Using the unnamed code with LDA, the minimum optical phonon frequency, maximum zone-centre phonon frequency without LO shift and mean nearest-neighbour distance were calculated for 13 crystals of two elements, and the results are collected below.

| crystal | structure | min. optical phonon at Γ (cm⁻¹) | max. phonon at Γ, no LO shift (cm⁻¹) | mean nearest-neighbour distance (Å) |
|---|---|---|---|---|
| WN | WC type | 491.7 | 495.1 | 2.17 |
| CeO2 | fluorite | 293.5 | 447.1 | 2.32 |
| NiCu | P4/mmm | 206.8 | 302.2 | 2.44 |
| AlCu | WC type | 183.3 | 321.3 | 2.54 |
| Y2O3 | P-3m1 | 145.3 | 519.8 | 2.24 |
| Al2Ru | Fddd | 134.9 | 474.9 | 2.55 |
| SiO2 | P3_121 | 127.8 | 1146.7 | 1.61 |
| NiPt3 | Cu3Au type | 125.7 | 218.4 | 2.69 |
| VTe2 | CdI2 type | 112.9 | 303.7 | 2.64 |
| CeO2 | I4_1/amd | 110.8 | 484.0 | 2.21 |
| Y2Se3 | P-3m1 | 79.0 | 211.8 | 2.80 |
| BaGe | Cmcm | 70.8 | 197.3 | 2.97 |
| KAu5 | P6/mmm | 63.0 | 184.9 | 2.83 |

Of all entries, the mean nearest-neighbour distance is largest for BaGe, at 2.97 Å, and smallest for SiO2, at 1.61 Å. Crystals with a higher maximum zone-centre phonon frequency without LO shift tend to have a smaller mean nearest-neighbour distance. The tendency does not hold for Al2Ru and NiCu. Although Al2Ru has a higher maximum zone-centre phonon frequency without LO shift (474.9 cm⁻¹, against 302.2 cm⁻¹ for NiCu), its mean nearest-neighbour distance of 2.55 Å is larger than the 2.44 Å of NiCu.